Using the unnamed code and PBEsol, the density and band gap were calculated for 16 crystals that contain sulfur. The results are tabulated below. The mean atomic mass column follows from the formula of each crystal and is included for reference.

| crystal | structure | mean atomic mass (u) | density (g/cm³) | band gap (eV) |
|---|---|---|---|---|
| BaS | Imm2 | 84.7 | 3.37 | 2.6 |
| HgC2S2N2 | C2/m | 45.2 | 3.66 | 2.2 |
| ZnS | P3m1 | 48.7 | 4.21 | 2.1 |
| ZnS | P6_3/mmc | 48.7 | 4.24 | 0.9 |
| BaZrS3 | Pnma | 64.9 | 4.45 | 0.9 |
| CaCu2S2 | P-3m1 | 46.3 | 4.65 | 1.2 |
| MnS | zinc blende | 43.5 | 4.87 | 0.0 |
| BaS | Pmm2 | 84.7 | 5.18 | 1.6 |
| NbPS | Immm | 52.0 | 5.47 | 0.0 |
| SbS | rock salt | 76.9 | 5.54 | 0.0 |
| BiS | zinc blende | 120.5 | 6.02 | 0.0 |
| MoS | rock salt | 64.0 | 7.25 | 0.0 |
| WS2 | R3m | 82.7 | 7.53 | 1.1 |
| Bi2SO2 | Pnnm | 96.4 | 9.21 | 0.8 |
| PtS | P4_2/m | 113.6 | 11.22 | 0.3 |
| IrS | rock salt | 112.1 | 12.83 | 0.0 |

In general, the density falls as the band gap rises, though not in every case. One departure concerns WS2 and MnS. The band gap is 1.1 eV for WS2 and 0.0 eV for MnS, while the density is 7.53 g/cm³ and 4.87 g/cm³ respectively, so the density of WS2 is higher despite the larger band gap. Another exception concerns Bi2SO2 and NbPS. Although the band gap of Bi2SO2 (0.8 eV) is larger than that of NbPS (0.0 eV), the density of Bi2SO2 (9.21 g/cm³) is higher than that of NbPS (5.47 g/cm³). For the 3 entries that contain barium, the band gap averages 1.7 eV. The corresponding mean for the other entries is 0.7 eV.